We calculated mean nearest-neighbour distance and surface energy for 11 films with (100) faces that contain oxygen with SevenNet-0+D3(BJ) in SevenNet, and the results are collected in the table below.

| crystal | crystal structure | film | mean nearest-neighbour distance (Å) | surface energy (J/m²) |
|---|---|---|---|---|
| Ca4SbAsO(100) | I4mm | 9.1 Å | 2.573 | 0.89 |
| TiO2(100) | P4_2/mnm | 9.3 Å | 1.854 | 1.00 |
| HfSnO4(100) | Cmmm | 13.7 Å | 2.036 | 1.16 |
| TiSiO4(100) | Cmmm | 9.4 Å | 1.787 | 1.17 |
| YNbO4(100) | P2_1 | 15.3 Å | 2.026 | 1.21 |
| NbPO5(100) | P4/nmm | 9.7 Å | 1.614 | 1.30 |
| ZrSO(100) | P4/nmm | 9.0 Å | 2.305 | 1.38 |
| LiGeBO4(100) | I-4 | 4.5 Å | 1.577 | 1.43 |
| SiGeN2O(100) | P2_1 | 19.3 Å | 1.694 | 1.83 |
| SiO2(100) | P4_12_12 | 10.1 Å | 1.610 | 1.90 |
| SiGeO4(100) | Pmn2_1 | 4.2 Å | 1.696 | 2.16 |

For surface energy, the range runs from 0.89 J/m² for Ca4SbAsO(100) up to 2.16 J/m² for SiGeO4(100). Sorting by surface energy mostly sorts by mean nearest-neighbour distance in reverse: crystals with a higher surface energy generally show a smaller mean nearest-neighbour distance.

Compare ZrSO(100) with TiO2(100): ZrSO(100) has the higher surface energy, 1.38 J/m² against 1.00 J/m², and still its mean nearest-neighbour distance is larger, 2.305 Å against 1.854 Å. Averaged over the 4 crystals that contain silicon, the surface energy is 1.77 J/m². The others average 1.20 J/m².